### Data set on crystals with the Heusler structure, with density, formation energy and lattice parameter a

The table lists density, formation energy and lattice parameter a for 11 crystals with the Heusler structure, all calculated with AM05 in VASP 6.6.1.

\begin{tabular}{lrrr}
\hline
crystal & density (g/cm³) & formation energy (eV/atom) & a (Å) \\
\hline
Ni2CuSb & 9.82 & -0.1565 & 5.894 \\
MnNi2Sb & 9.22 & -0.1376 & 5.962 \\
FeRu2Sn & 10.85 & 0.0146 & 6.133 \\
ZrAlCu2 & 6.93 & -0.3712 & 6.173 \\
FeRu2Pb & 12.85 & 0.4051 & 6.219 \\
ZrAlGa2 & 6.10 & -0.0761 & 6.547 \\
Sc2CuAg & 5.98 & -0.2326 & 6.620 \\
ZrAlCd2 & 7.26 & 0.1077 & 6.797 \\
KAg2Sb & 6.85 & 0.0680 & 7.148 \\
KLi2Sb & 3.16 & -0.4714 & 7.164 \\
KNa2Sb & 2.95 & -0.3948 & 7.748 \\
\hline
\end{tabular}

In most pairs of crystals, the one with the higher density also had the higher formation energy. Ni2CuSb and KAg2Sb did not fit the tendency. Ni2CuSb had the higher density, 9.82 g/cm³ against 6.85 g/cm³, and still the lower formation energy, −0.1565 eV/atom against 0.0680 eV/atom. A similar density (6.93 g/cm³ for ZrAlCu2, 6.85 g/cm³ for KAg2Sb) did not mean a similar formation energy, which came out as −0.3712 eV/atom and 0.0680 eV/atom.